The values in the table were not taken from experiment but calculated with PBE in VASP 6.6.1: they gave the volume per atom, formation energy and density of 9 crystals that contain tantalum. Only the mean atomic mass was independent of the calculations, being fixed by the formula of each crystal.

```
crystal   structure  mean atomic mass (u)  volume per atom (Å³)  formation energy (eV/atom)  density (g/cm³)
TaAl5        P6_322                 52.64                  16.3                       −0.17            5.355
Ta2VAl9        Fmmm                 54.64                  15.6                       −0.31            5.820
TaNb3Si8       C222                 57.03                  14.8                       −0.51            6.413
Ti2TaB6        R-3m                 37.95                   8.8                       −0.96            7.166
LiTaO3          R3c                 47.18                  10.8                       −2.73            7.226
Ti2TaC3        Immm                 52.12                  10.6                       −0.87            8.198
ZrHfTaO6      P-3m1                 60.74                  10.8                       −3.04            9.299
TaNb2C3          Cm                 67.13                  11.6                       −0.21            9.591
TaNbVN3          Pm                 61.14                  10.2                       −1.12            9.911
```

In this set, the formation energy ranged from −3.04 eV/atom for ZrHfTaO6 to −0.17 eV/atom for TaAl5. Crystals with a higher formation energy mostly had a larger volume per atom as well, though the tendency was not strict. This did not hold for Ti2TaB6 and ZrHfTaO6. Although the formation energy was higher for Ti2TaB6 (−0.96 eV/atom) than for ZrHfTaO6 (−3.04 eV/atom), the volume per atom of Ti2TaB6 (8.8 Å³) was smaller than that of ZrHfTaO6 (10.8 Å³).